The following change in volume per atom and distance to the site's neighbours of 9 point defects in crystals that contain carbon come from calculations I ran in MACE 0.3.16 with MACE-MPA-0.

```
crystal   crystal structure                                                               defect  change in volume (%)  mean distance to neighbours (Å)
ZrNbC2                 R-3m                                           Ta-doped, cell of 28 atoms                −0.167                            2.250
TiSi4C5                  Cm                                            B-doped, cell of 30 atoms                −2.288                            1.756
Ti2InC             P6_3/mmc                                                             12.5% Ag                −0.683                            3.087
Hf2Al4C5               R-3m                                                              6.67% N                −0.551                            2.346
Al4C3                  R-3m  N-doped, −1.5% biaxial strain in the (0001) plane, cell of 28 atoms                 0.369                            1.910
VGaC2                P6_3mc                                                               25% Hg                 4.268                            2.304
TaCrC2                 R-3m                                                               25% Mn                 0.727                            2.092
ZrSiC2                 P3m1                                                              11.1% V                −2.791                            1.898
LiC6                 P6/mmm                                            N-doped, cell of 28 atoms                 1.531                            1.437
```

At the top end of distance to the site's neighbours is Ti2InC with 12.5% Ag with 3.087 Å. At the bottom end is N-doped LiC6 with 1.437 Å. I see no clear relation between distance to the site's neighbours and change in volume per atom in this table. N-doped Al4C3 and ZrSiC2 with 11.1% V have nearly the same distance to the site's neighbours (1.910 Å and 1.898 Å) but clearly different change in volume per atom (0.369 % and −2.791 %).